The table below lists the band gap and effective electron mass of 6 crystals that contain tin, as calculated with HSE06 in VASP 6.6.1. Structural relaxation was carried out in advance with r2SCAN, not with the method used for the values reported here. The mean atomic mass is not a calculated result. It follows directly from the chemical formula.

```json
[
  {"crystal": "Si2GeSnO8", "structure": "Pm", "band gap (eV)": 4.33, "mean atomic mass (u)": 31, "electron mass (mₑ)": 0.4},
  {"crystal": "Si3Ge2SnN8", "structure": "Cc", "band gap (eV)": 4.33, "mean atomic mass (u)": 33, "electron mass (mₑ)": 0.4},
  {"crystal": "Si2GeSn3N8", "structure": "Cm", "band gap (eV)": 2.40, "mean atomic mass (u)": 43, "electron mass (mₑ)": 0.3},
  {"crystal": "Mg2Ag4GeSnSe8", "structure": "C2", "band gap (eV)": 1.45, "mean atomic mass (u)": 81, "electron mass (mₑ)": 0.1},
  {"crystal": "MgAg2SnSe4", "structure": "I-4", "band gap (eV)": 1.33, "mean atomic mass (u)": 84, "electron mass (mₑ)": 0.1},
  {"crystal": "SnS", "structure": "Cmcm", "band gap (eV)": 0.71, "mean atomic mass (u)": 75, "electron mass (mₑ)": 0.2}
]
```

A tendency is apparent: where the effective electron mass is larger, the mean atomic mass is usually lower. Whether all of these crystals can be made is not shown by calculations of this kind. Several may exist only on paper.